This table gives 8 crystals of space group I-4 and their lattice parameter c and volume per atom. All values come from PBE+D4 calculations run in CP2K.

| crystal | c (Å) | volume per atom (Å³) |
|---|---|---|
| Al4As2PN | 10.373 | 18.23 |
| Ga4As2PN | 10.514 | 18.81 |
| Li2CdSiSe4 | 11.115 | 23.91 |
| In4As2PN | 11.435 | 24.20 |
| ZnIn2Se4 | 11.549 | 26.86 |
| Ga2CdTe4 | 11.861 | 31.66 |
| In2CdTe4 | 12.488 | 35.01 |
| Tl2CdTe4 | 12.801 | 35.89 |

If the crystals are ranked by lattice parameter c, the ranking by volume per atom is identical. This holds without exception. The mean volume per atom is 34.19 Å³ for the 3 crystals that contain tellurium. It is 22.40 Å³ for the rest. The volume per atom of Tl2CdTe4 is 35.89 Å³. This is the largest value in the table. The volume per atom of Al4As2PN is the smallest, at 18.23 Å³.